## Work function and density of states near the Fermi level for films with (010) faces

The table below lists the work function and density of states near the Fermi level of 14 films with (010) faces. All values were calculated with r2SCAN in GPAW. Keep in mind that the structures were first relaxed with PBEsol, and only then were the values calculated with another method.

| crystal | crystal structure | film | work function (eV) | DOS within 0.2 eV of the Fermi level (states/eV per atom) |
|---|---|---|---|---|
| TaIrSi(010) | Pnma | 7.6 Å | 4.92 | 0.582 |
| Pt2SiGe(010) | P2_1/m | 7.3 Å | 4.83 | 0.349 |
| TaNb(010) | Cmmm | 18.6 Å | 4.70 | 1.207 |
| PtGe2(010) | – | 12 Å, Ge at the surface | 4.66 | 0.408 |
| TiGe2(010) | Fddd | 10.7 Å | 4.66 | 0.460 |
| CuAg2Sb(010) | Pmn2_1 | 10.3 Å | 4.52 | 0.258 |
| TaAl2Pt(010) | Pmc2_1 | 17.0 Å | 4.09 | 0.570 |
| ZrHfSi2(010) | Pmc2_1 | 5.2 Å | 4.00 | 0.921 |
| TiTaSi2(010) | – | 8 Å, Ta at the surface | 3.87 | 0.630 |
| ZrTiSi2(010) | P2_1/m | 7.4 Å | 3.72 | 0.510 |
| Hf2TiMoC4(010) | C2/m | 6.3 Å | 3.64 | 0.369 |
| TiTaNbC3(010) | Imm2 | 8.8 Å | 3.60 | 0.223 |
| TiSi(010) | – | 8 Å, Ti at the surface | 3.55 | 0.737 |
| TiVS2(010) | – | 12 Å, Ti at the surface | 3.01 | 0.568 |

The work function runs from 3.01 eV for TiVS2(010) up to 4.92 eV for TaIrSi(010). Knowing the work function of a crystal here does not tell you much about its density of states near the Fermi level.

A similar work function does not mean a similar density of states near the Fermi level: TiTaNbC3(010) and TiSi(010) have 3.60 eV and 3.55 eV, but 0.223 states/eV per atom and 0.737 states/eV per atom. The 7 crystals that contain titanium have a mean work function of 3.72 eV. For the others, the mean is 4.53 eV.